## Calculated surface energy and mean nearest-neighbour distance of films with (001) faces that contain tungsten

For 14 films with (001) faces that contain tungsten, the surface energy and mean nearest-neighbour distance were calculated with EAM, using LAMMPS 22 Jul 2025. The results are given in the table below.

```
crystal      crystal structure    film  surface energy (J/m²)  mean nearest-neighbour distance (Å)
W2Mo(001)               I4/mmm  14.2 Å                    3.2                                 2.73
AgW2(001)                 Fmmm   6.9 Å                    3.1                                 2.77
TaW6(001)                 C2/m  21.1 Å                    3.0                                 2.73
W2Mo3(001)                C2/m   8.1 Å                    3.0                                 2.66
TiW4(001)                 C2/m   8.2 Å                    2.9                                 2.68
W2Mo5(001)                C2/m  10.3 Å                    2.8                                 2.67
W(001)                     bcc  11.1 Å                    2.7                                 2.70
W5Mo2(001)                C2/m  10.5 Å                    2.7                                 2.69
W3Mo2(001)                C2/m   5.0 Å                    2.6                                 2.70
TaW2(001)                 Fmmm   6.7 Å                    2.5                                 2.77
ReW2(001)                 Fmmm  13.2 Å                    2.5                                 2.68
WMo(001)                  Imma   8.9 Å                    2.4                                 2.71
TaW2Mo(001)               C2/c   4.5 Å                    2.3                                 2.70
WMo2(001)                 Fmmm  19.9 Å                    2.1                                 2.73
```

The highest surface energy in the table belongs to W2Mo(001), at 3.2 J/m², and the lowest to WMo2(001), at 2.1 J/m². Within this table, the surface energy and the mean nearest-neighbour distance appear to be unrelated.